We calculated the effective electron mass, band gap and effective hole mass of 10 crystals of space group P4/mmm with LDA, using FLEUR MaX-R8.1, and collect the results here. All calculations start from structures relaxed with PBEsol. The mean atomic mass is not a result of the calculations. It follows directly from the formula.

| crystal | electron mass (mₑ) | mean atomic mass (u) | band gap (eV) | hole mass (mₑ) |
|---|---|---|---|---|
| Li2PdBr4 | 0.52 | 62.85 | 0.390 | 1.250 |
| Na2BrCl | 0.33 | 40.33 | 4.253 | 1.029 |
| K3BaSe2Cl | 0.33 | 64.00 | 0.852 | 0.494 |
| Mg5ZnSe6 | 0.30 | 55.06 | 0.450 | 0.464 |
| Cs3I2Br | 0.28 | 122.07 | 3.599 | 1.025 |
| Cs2SnPbCl6 | 0.20 | 80.44 | 1.050 | 0.115 |
| ScAlN2 | 0.20 | 24.99 | 0.563 | 0.264 |
| CsPbBrCl2 | 0.20 | 98.18 | 1.468 | 0.159 |
| Cs2SnPbI6 | 0.11 | 135.31 | 0.592 | 0.062 |
| Tl2SnPbI6 | 0.09 | 149.61 | 0.458 | 0.047 |

In this table, Li2PdBr4 has the largest effective hole mass, at 1.250 mₑ, and Tl2SnPbI6 the smallest, at 0.047 mₑ. The effective electron mass and the effective hole mass tend to move in the same direction here, so crystals with a larger effective electron mass generally have a larger effective hole mass. The trend does not hold for K3BaSe2Cl and Cs3I2Br. With 0.33 mₑ against 0.28 mₑ, K3BaSe2Cl has the larger effective electron mass, and still its effective hole mass, at 0.494 mₑ, is smaller than that of Cs3I2Br, at 1.025 mₑ.